Listed below are 11 crystals that contain lithium with their elastic constant C11 and shear modulus, all calculated in MACE with MACE-MPA-0.

| crystal | structure | C11 (GPa) | shear modulus (GPa) |
|---|---|---|---|
| Na3LiNb4N8 | R-3m | 337.0 | 74.0 |
| LiCuIr2O6 | R3 | 287.8 | 53.9 |
| NaLiTi4O8 | F-43m | 170.2 | 44.8 |
| LiAu2N | P4/mmm | 146.6 | 21.5 |
| CaLi4N2 | I4_1/amd | 132.4 | 35.5 |
| Li4CdRh2Pb | R3m | 106.2 | 19.4 |
| LiGdAl3 | I4mm | 101.8 | 36.5 |
| LiGaS2 | P3m1 | 76.8 | 21.6 |
| Li6I3N | P-3m1 | 46.8 | 17.2 |
| Li3Hg | Cu3Au type | 35.3 | 13.3 |
| Li3Zn | Fm-3m | 20.2 | 7.9 |

Of the crystals listed, Na3LiNb4N8 has the highest shear modulus, at 74.0 GPa, and Li3Zn the lowest, at 7.9 GPa. Where the elastic constant C11 is higher, the shear modulus is usually higher as well. LiAu2N has a higher elastic constant C11 than LiGdAl3 (146.6 GPa against 101.8 GPa). Its shear modulus, at 21.5 GPa, is nevertheless lower than the 36.5 GPa of LiGdAl3. Likewise, Li4CdRh2Pb does not follow the tendency relative to LiGaS2. Its elastic constant C11 is higher (106.2 GPa against 76.8 GPa), and its shear modulus is nevertheless lower (19.4 GPa against 21.6 GPa).